## Crystals of three elements and their calculated band gaps

For 10 crystals of three elements, the band gaps were calculated with LDA using FLEUR, and the results are collected in the table below. The calculations were performed on crystal structures that had first been relaxed with r2SCAN. The column for the mean atomic mass is derived from the formula of each crystal rather than from the calculations.

```
crystal,structure,band gap (eV),mean atomic mass (u)
SrSeS,Cmmm,0.79,66.22
Ta2NbCo9,P-3m1,0.00,82.10
ZrCoBi,half-Heusler,1.00,119.71
AlInP2,P-4m2,1.48,50.94
ScAuGe,P6_3mc,0.00,104.85
Cs2SnBr6,Fm-3m,1.23,95.99
B2AsP,P-4m2,0.94,31.88
CuAg2Sn,P3m1,0.00,99.50
NiCu2Pt,P4/mmm,0.00,95.22
Ti4V3N7,C2/m,0.00,31.60
```

No clear connection between the band gap and the mean atomic mass can be discerned in these data.